I ran WC calculations in FLEUR MaX-R8.1 for 9 crystals of four elements and collected their maximum atomic spin moments in the table below. Before these calculations, all structures had been relaxed with PBE. Unlike the calculated columns, the mean atomic mass needs nothing beyond the formula.

| crystal | structure | mean atomic mass (u) | max. spin moment of an atom (μB) |
|---|---|---|---|
| TiAlNiCu | P4mm | 49.3 | 0.279 |
| In6Co2CuAu3 | P2/m | 121.8 | 0.852 |
| GaTlCo4Re2 | R-3m | 110.3 | 1.101 |
| LiNi2AgO4 | P2/m | 37.0 | 1.225 |
| Zr2HfVN4 | P4mm | 58.5 | 1.381 |
| Cd3CoCu3Ag | P4mm | 86.8 | 1.401 |
| CrAlCdS4 | Imma | 45.7 | 2.798 |
| LuFeAg2O4 | C2/m | 63.8 | 3.924 |
| EuPdPtAs2 | P4/nmm | 120.7 | 6.666 |

Of all entries, EuPdPtAs2 shows the largest maximum atomic spin moment (6.666 μB), while TiAlNiCu shows the smallest maximum atomic spin moment (0.279 μB). Knowing the maximum atomic spin moment of a crystal in this set tells me little about its mean atomic mass. The 3 crystals that contain copper have a mean maximum atomic spin moment of 0.844 μB. For the others the mean is 2.849 μB.